Comparing work function and density of states near the Fermi level across films with (001) faces

Below are 9 films with (001) faces. Their work function and density of states near the Fermi level come from calculations with PBEsol in GPAW. The crystal structures were relaxed with PBE before these calculations.

<table>
<tr><th>crystal</th><th>crystal structure</th><th>film</th><th>work function (eV)</th><th>DOS within 0.2 eV of the Fermi level (states/eV per atom)</th></tr>
<tr><td>TiSiGe(001)</td><td>C2/c</td><td>6.5 Å</td><td>4.0</td><td>0.98</td></tr>
<tr><td>TiN(001)</td><td>rock salt</td><td>10.6 Å</td><td>3.0</td><td>0.43</td></tr>
<tr><td>LuScSb2(001)</td><td>–</td><td>12 Å, Lu at the surface</td><td>4.3</td><td>0.20</td></tr>
<tr><td>Zr3Ti2Si10(001)</td><td>–</td><td>9 Å, Ti at the surface</td><td>4.6</td><td>0.42</td></tr>
<tr><td>FeB(001)</td><td>Pnma</td><td>6.0 Å</td><td>4.6</td><td>0.63</td></tr>
<tr><td>Mg(001)</td><td>fcc</td><td>6.8 Å</td><td>3.4</td><td>0.63</td></tr>
<tr><td>TiSi2(001)</td><td>Cmcm</td><td>8.9 Å</td><td>4.6</td><td>0.36</td></tr>
<tr><td>Au2Pd3(001)</td><td>–</td><td>10 Å, Au at the surface</td><td>5.4</td><td>1.29</td></tr>
<tr><td>ZrTe(001)</td><td>Pnma</td><td>14.0 Å</td><td>3.8</td><td>0.81</td></tr>
</table>

The work function does not tell us much about the density of states near the Fermi level in this table. There is no clear pattern. Au2Pd3(001) has the highest density of states near the Fermi level in the table, at 1.29 states/eV per atom. LuScSb2(001) has the lowest density of states near the Fermi level, at 0.20 states/eV per atom.